## How crystals that contain oxygen compare in density, volume per atom and minimum direct gap

The table below lists the density, volume per atom and minimum direct gap of 7 crystals that contain oxygen, all calculated with AM05 in SIESTA.

| crystal | density (g/cm³) | volume per atom (Å³) | minimum direct gap (eV) |
|---|---|---|---|
| TiSiO4 (Cmmm) | 4.23 | 9.2 | 1.01 |
| AlGaCu2O4 (P-3m1) | 5.68 | 10.5 | 2.05 |
| HfO2 (P2_1/c) | 10.24 | 11.4 | 4.01 |
| BaSrTi2O6 (Cm) | 5.59 | 12.4 | 2.38 |
| GeO2 (P3_221) | 4.24 | 13.7 | 3.11 |
| MgCd4O5 (Cm) | 5.92 | 15.5 | 0.21 |
| ZrSiGe2O8 (P3m1) | 2.42 | 22.5 | 2.82 |

Of all the crystals listed, HfO2 has the largest minimum direct gap (4.01 eV) and MgCd4O5 the smallest minimum direct gap (0.21 eV). Knowing the minimum direct gap of a crystal here says little about its volume per atom. A calculation can describe a crystal without showing that it can be made. Some of the crystals here exist only on paper.